Calculated distance to the site's neighbours and change in volume per atom for point defects in crystals that contain antimony

Calculated with r2SCAN in VASP, the distance to the site's neighbours and change in volume per atom of 12 point defects in crystals that contain antimony are collected in the table below.

```
crystal,crystal structure,defect,mean distance to neighbours (Å),change in volume (%)
GaAlSb2,Cm,12.5% Si,2.46,-3.22
LiMgSb,half-Heusler,"Bi-doped, cell of 24 atoms",2.78,0.93
In6SbAs5,P3m1,16.7% Cd,2.66,-0.64
AlGa2In2Sb5,Imm2,"Pb-doped, cell of 30 atoms",2.96,2.74
In4Sb2AsP,I-4,"Sn-doped, cell of 32 atoms",2.79,0.03
Al3GaIn2Sb6,Cm,8.33% Te,2.87,1.57
InAu2Sb,Pmmn,25% Pb,3.00,1.70
Ti2CuSb3,P-4m2,"Sn-doped, cell of 24 atoms",2.91,0.26
Cu3SbSe4,I-42m,"As-doped, cell of 32 atoms",2.48,-1.35
PtBiSb,R3,25% In,2.82,-0.93
AlIn3Sb2As2,C2,12.5% Si,2.56,-1.53
SrLiSb,Pnma,"Te-doped, cell of 24 atoms",3.33,-0.26
```

At 2.74 %, the change in volume per atom of Pb-doped AlGa2In2Sb5 is the largest in the set, and at -3.22 %, that of GaAlSb2 with 12.5% Si is the smallest. The change in volume per atom and the distance to the site's neighbours mostly rise together across the table. The tendency fails for Al3GaIn2Sb6 with 8.33% Te and Te-doped SrLiSb. Although Al3GaIn2Sb6 with 8.33% Te has the larger change in volume per atom, 1.57 % against -0.26 %, its distance to the site's neighbours of 2.87 Å is smaller than the 3.33 Å of Te-doped SrLiSb.